## Calculated minimum direct gap and mean nearest-neighbour distance of films with (001) faces

The table that follows reports the minimum direct gap and mean nearest-neighbour distance of 12 films with (001) faces, each calculated with PBEsol in VASP.

```
crystal,crystal structure,film,minimum direct gap (eV),mean nearest-neighbour distance (Å)
AlGaSi2O7(001),–,"9 Å, Ga at the surface",4.012,1.65
HfO2(001),–,"10 Å, O at the surface",3.650,2.05
ScTaO4(001),P2_1,5.1 Å,3.357,1.96
ScGaO3(001),Pnma,10.0 Å,2.874,1.97
SiO2(001),rutile,4.0 Å,2.255,1.66
TiO2(001),I4_1/amd,9.6 Å,1.795,1.93
GeSnO4(001),I4_1/a,8.0 Å,1.356,1.84
NaMgSb(001),P4/nmm,7.6 Å,1.335,3.06
NaSb(001),P2_1/c,16.4 Å,0.793,3.03
Mg2PbSe3(001),–,"9 Å, Mg at the surface",0.619,2.83
TaAgS3(001),Pnma,12.3 Å,0.386,2.36
RhSbS(001),P2_13,6.0 Å,0.350,2.37
```

The largest minimum direct gap in the table belongs to AlGaSi2O7(001) (4.012 eV), and the smallest belongs to RhSbS(001) (0.350 eV). The minimum direct gap and the mean nearest-neighbour distance largely run against each other, so a larger minimum direct gap mostly comes with a smaller mean nearest-neighbour distance. The trend does not hold for HfO2(001) and GeSnO4(001). Although the minimum direct gap of HfO2(001), 3.650 eV, is larger than that of GeSnO4(001), 1.356 eV, its mean nearest-neighbour distance is larger, at 2.05 Å against 1.84 Å.